Mean nearest-neighbour distance, Young's modulus, elastic constant C12 and elastic constant C44 of crystals of space group Im-3m: Calculated Values

The table lists the mean nearest-neighbour distance, Young's modulus, elastic constant C12 and elastic constant C44 of 7 crystals of space group Im-3m, calculated with PBE in the unnamed code.

\begin{tabular}{lrrrr}
\hline
crystal & mean nearest-neighbour distance (Å) & Young's modulus (GPa) & C12 (GPa) & C44 (GPa) \\
\hline
Y3Mg4Sc & 3.2528 & 56.0 & 37.4 & 41.2 \\
In7Mo & 3.1606 & 26.7 & 45.9 & 20.4 \\
Y3ScHg4 & 3.1892 & 71.4 & 56.3 & 37.5 \\
Y3ScAu4 & 3.0831 & 77.4 & 75.7 & 36.0 \\
Y3ScRh4 & 2.9319 & 93.2 & 97.2 & 40.1 \\
Ta4Co7Ge6 & 2.4888 & 229.2 & 151.4 & 97.4 \\
InMo7 & 2.7679 & 231.7 & 191.5 & 112.5 \\
\hline
\end{tabular}

Crystals with a higher elastic constant C12 mostly have a smaller mean nearest-neighbour distance. Y3ScHg4 and In7Mo run against this tendency: Y3ScHg4 has the higher elastic constant C12 (56.3 GPa against 45.9 GPa), yet its mean nearest-neighbour distance is larger, 3.1892 Å against 3.1606 Å. Of all entries, Y3Mg4Sc reaches the largest mean nearest-neighbour distance (3.2528 Å) and Ta4Co7Ge6 the smallest (2.4888 Å).